Crystals of four elements: band gaps

For 8 crystals of four elements, the band gaps were calculated with the unnamed plane-wave code at the HSEsol level and are given in the table. The calculations used crystal structures relaxed with PBEsol. The mean atomic mass depends only on the formula and is therefore not a calculated result.

| crystal | structure | mean atomic mass (u) | band gap (eV) |
|---|---|---|---|
| Pb4Te2SeS | P2/m | 149.4 | 0.8 |
| InAgPBr | I2_12_12_1 | 83.4 | 1.3 |
| SrMnTeO | Cmcm | 71.5 | 0.0 |
| YGa2InN4 | P3m1 | 49.9 | 1.8 |
| ScGa2InN4 | P3m1 | 44.4 | 2.2 |
| YSc2InN4 | I-4m2 | 43.7 | 1.7 |
| NaLiCu2O2 | Immm | 31.5 | 2.5 |
| ScGa2B3N6 | Cm | 25.1 | 3.7 |

Crystals with a higher mean atomic mass mostly have a smaller band gap. One exception is Pb4Te2SeS. Its mean atomic mass is higher than that of SrMnTeO (149.4 u against 71.5 u), but its band gap, 0.8 eV, is larger than that of SrMnTeO, 0.0 eV.

The band gap is largest for ScGa2B3N6 (3.7 eV) and smallest for SrMnTeO (0.0 eV). The mean band gap is 2.6 eV for the 3 crystals that contain gallium and 1.3 eV for all other crystals in the table.